**Volume per atom, formation energy and density of states near the Fermi level of crystals of space group F-43m**

Here are 15 crystals of space group F-43m with their volume per atom, formation energy and density of states near the Fermi level. The values were calculated with PBEsol, using CP2K 2026.2. The mean atomic mass column did not need any calculation, since it comes straight from the chemical formula.

```json
[
  {"crystal": "Na2AgSn", "volume per atom (Å³)": 22.5, "formation energy (eV/atom)": -0.108, "DOS within 0.2 eV of the Fermi level (states/eV per atom)": 0.37, "mean atomic mass (u)": 68},
  {"crystal": "Ag2HgSn", "volume per atom (Å³)": 20.8, "formation energy (eV/atom)": 0.120, "DOS within 0.2 eV of the Fermi level (states/eV per atom)": 0.40, "mean atomic mass (u)": 134},
  {"crystal": "LiCdAuSn", "volume per atom (Å³)": 19.3, "formation energy (eV/atom)": -0.252, "DOS within 0.2 eV of the Fermi level (states/eV per atom)": 0.26, "mean atomic mass (u)": 109},
  {"crystal": "LiCdPtSn", "volume per atom (Å³)": 17.7, "formation energy (eV/atom)": -0.423, "DOS within 0.2 eV of the Fermi level (states/eV per atom)": 0.25, "mean atomic mass (u)": 108},
  {"crystal": "InCuAgPd", "volume per atom (Å³)": 15.9, "formation energy (eV/atom)": -0.180, "DOS within 0.2 eV of the Fermi level (states/eV per atom)": 0.33, "mean atomic mass (u)": 98},
  {"crystal": "Li2CdPt", "volume per atom (Å³)": 15.6, "formation energy (eV/atom)": -0.400, "DOS within 0.2 eV of the Fermi level (states/eV per atom)": 0.30, "mean atomic mass (u)": 80},
  {"crystal": "NbRuMo2", "volume per atom (Å³)": 15.5, "formation energy (eV/atom)": -0.022, "DOS within 0.2 eV of the Fermi level (states/eV per atom)": 0.96, "mean atomic mass (u)": 96},
  {"crystal": "NbVMo2", "volume per atom (Å³)": 15.4, "formation energy (eV/atom)": -0.086, "DOS within 0.2 eV of the Fermi level (states/eV per atom)": 0.70, "mean atomic mass (u)": 84},
  {"crystal": "KSrNbBiO6", "volume per atom (Å³)": 14.8, "formation energy (eV/atom)": -2.148, "DOS within 0.2 eV of the Fermi level (states/eV per atom)": 0.18, "mean atomic mass (u)": 52},
  {"crystal": "Li2AlPd", "volume per atom (Å³)": 13.9, "formation energy (eV/atom)": -0.505, "DOS within 0.2 eV of the Fermi level (states/eV per atom)": 0.37, "mean atomic mass (u)": 37},
  {"crystal": "Li2GaPd", "volume per atom (Å³)": 13.7, "formation energy (eV/atom)": -0.534, "DOS within 0.2 eV of the Fermi level (states/eV per atom)": 0.36, "mean atomic mass (u)": 48},
  {"crystal": "Li2GaPt", "volume per atom (Å³)": 13.5, "formation energy (eV/atom)": -0.633, "DOS within 0.2 eV of the Fermi level (states/eV per atom)": 0.33, "mean atomic mass (u)": 70},
  {"crystal": "AlNiRuW", "volume per atom (Å³)": 13.3, "formation energy (eV/atom)": 0.058, "DOS within 0.2 eV of the Fermi level (states/eV per atom)": 0.73, "mean atomic mass (u)": 93},
  {"crystal": "KSrTaNbO6", "volume per atom (Å³)": 12.9, "formation energy (eV/atom)": -2.903, "DOS within 0.2 eV of the Fermi level (states/eV per atom)": 0.17, "mean atomic mass (u)": 50},
  {"crystal": "TiAlCo4", "volume per atom (Å³)": 11.5, "formation energy (eV/atom)": -0.299, "DOS within 0.2 eV of the Fermi level (states/eV per atom)": 1.11, "mean atomic mass (u)": 52}
]
```

The formation energy and the density of states near the Fermi level mostly move together in this table, with a higher formation energy usually meaning a higher density of states near the Fermi level. An example that does not fit is Ag2HgSn, whose formation energy of 0.120 eV/atom is higher than the -0.299 eV/atom of TiAlCo4, while its density of states near the Fermi level, at 0.40 states/eV per atom, is lower than the 1.11 states/eV per atom of TiAlCo4. Another pair that does not fit is LiCdAuSn and Li2AlPd. Although LiCdAuSn has the higher formation energy, at -0.252 eV/atom versus -0.505 eV/atom, its density of states near the Fermi level is lower: 0.26 states/eV per atom against 0.37 states/eV per atom for Li2AlPd. The formation energy ranges from -2.903 eV/atom for KSrTaNbO6 up to 0.120 eV/atom for Ag2HgSn.